### Point defects in crystals that contain carbon: change in volume per atom, density of states near the Fermi level and distance to the site's neighbours

Below are the change in volume per atom, density of states near the Fermi level and distance to the site's neighbours of 14 point defects in crystals that contain carbon. They were calculated with GPAW 26.7.0, using r2SCAN.

| crystal | crystal structure | defect | change in volume (%) | DOS within 0.4 eV of the Fermi level (states/eV per atom) | mean distance to neighbours (Å) |
|---|---|---|---|---|---|
| VCrSiC | R3m | 25% Ta | 3.0 | 0.51 | 2.149 |
| Ti2GeC | P6_3/mmc | 25% Si | 5.1 | 0.50 | 2.650 |
| TaVC | P-3m1 | Zr-doped, cell of 24 atoms | 2.9 | 0.44 | 2.230 |
| Nb2AlC | P6_3/mmc | 25% Sn | 2.4 | 0.40 | 3.064 |
| MoSi2C3 | P3m1 | 25% In | 7.9 | 0.34 | 2.163 |
| WSiC2 | P6_3mc | Ga-doped, cell of 32 atoms | 1.4 | 0.34 | 2.070 |
| TiNbAlC | P-3m1 | 25% N | −1.1 | 0.34 | 2.189 |
| TiTaCN | R3m | 25% P | 7.0 | 0.32 | 2.394 |
| TiTa2NbC4 | Cmmm | 25% B | 2.3 | 0.30 | 2.247 |
| GeC | rock salt | N-doped, cell of 32 atoms | −0.5 | 0.29 | 2.179 |
| Zr2CS | P6_3/mmc | 25% Hf | −0.9 | 0.23 | 2.290 |
| Ge4SnC | P3m1 | Ga-doped, cell of 24 atoms | −2.7 | 0.14 | 2.410 |
| Si5C | P-6m2 | 10% B | −8.2 | 0.13 | 1.662 |
| Si2GeC | R3m | 12.5% Al, +0.5% biaxial strain in the (0001) plane | 1.1 | 0.11 | 2.143 |

Crystals with a larger change in volume per atom mostly had a higher density of states near the Fermi level as well. TiTaCN with 25% P was an exception when compared with Nb2AlC with 25% Sn. Its change in volume per atom was larger, 7.0 % against 2.4 %, and yet its density of states near the Fermi level was lower, 0.32 states/eV per atom against 0.40 states/eV per atom. The comparison of MoSi2C3 with 25% In with VCrSiC with 25% Ta gave another exception. MoSi2C3 with 25% In had the larger change in volume per atom, at 7.9 % against 3.0 %, and yet its density of states near the Fermi level was lower, at 0.34 states/eV per atom against 0.51 states/eV per atom. At 0.51 states/eV per atom, VCrSiC with 25% Ta showed the highest density of states near the Fermi level of the table. Si2GeC with 12.5% Al showed the lowest density of states near the Fermi level, at 0.11 states/eV per atom.